For this table we took 13 crystals that contain silicon and ran MACE-MPA-0 calculations in MACE to get their mean nearest-neighbour distance and density. The mean atomic mass was simply worked out from each formula and was not part of the calculated results.

```
crystal      structure  mean nearest-neighbour distance (Å)  mean atomic mass (u)  density (g/cm³)
NbIrSi            Pnma                                2.503                   104             11.6
TiWSi             Cmcm                                2.632                    87              9.7
Hf3SiO8          P-4m2                                1.970                    58              8.8
Ni6SiGe         P4/mmm                                2.477                    57              8.5
TiVCo2Si2       P2_1/m                                2.366                    45              6.0
ScNbSiGe        Pmc2_1                                2.581                    60              5.8
Ti3TaSi8          C222                                2.546                    46              5.4
Ti2Co2NiSi4       P3m1                                2.350                    43              5.1
MnSiN2          Pna2_1                                1.850                    28              4.2
Li2MnSiO4        I-42m                                1.795                    20              3.1
Si11C             P3m1                                2.255                    27              2.4
TiSi3O8          P-4m2                                1.637                    22              1.9
SiO2                P1                                1.628                    20              1.9
```

On the whole, mean nearest-neighbour distance and mean atomic mass moved together here. Where the mean nearest-neighbour distance was larger, the mean atomic mass was mostly higher. One exception was TiVCo2Si2 against Hf3SiO8. TiVCo2Si2 had the larger mean nearest-neighbour distance (2.366 Å against 1.970 Å), yet its mean atomic mass was lower, 45 u against 58 u. With almost equal mean nearest-neighbour distances (2.503 Å for NbIrSi, 2.477 Å for Ni6SiGe), the two still differed clearly in mean atomic mass, 104 u against 57 u.